**Calculated band gaps for crystals that contain lithium**

The table below lists the band gaps of 15 crystals that contain lithium, calculated with PBE in GPAW. Structural relaxation was done beforehand, with LDA. No calculation was needed for the mean atomic mass, which is obtained from the formula.

```
crystal        structure  band gap (eV)  mean atomic mass (u)
Na5LiS6             Amm2          0.678                  26.2
Li2ZrMoO6            R-3          2.121                  29.7
LiZnSb            P6_3mc          0.537                  64.7
Li2Zn4PdPt          R-3m          0.000                  72.1
CaLi6Cl8           Fm-3m          6.231                  24.4
Li6Zn2Pt6GeSn       Fmm2          0.000                  95.9
Li6Zn2Ir6GeSn       Fmm2          0.000                  94.8
Li2O               Pn-3m          2.912                  10.0
LiAlPbAs2           Pmmm          0.000                  78.2
Li2TaNbO6           C2/c          3.737                  38.4
Li6ZnCl8           Fm-3m          4.566                  26.0
Li2AgSn          Heusler          0.000                  60.1
Li6CdCl8           Fm-3m          4.292                  29.2
Li2TiMoO6            R-3          1.758                  25.4
Li2BiCl5            I4/m          2.220                  50.0
```

If the crystals are compared in pairs, the one with the larger band gap usually has the lower mean atomic mass. Compare Li2TaNbO6 with Li2TiMoO6: Li2TaNbO6 has the larger band gap (3.737 eV against 1.758 eV) but the higher mean atomic mass (38.4 u against 25.4 u). Averaged over the 4 crystals that contain chlorine, the band gap is 4.327 eV. The remaining crystals average 1.068 eV.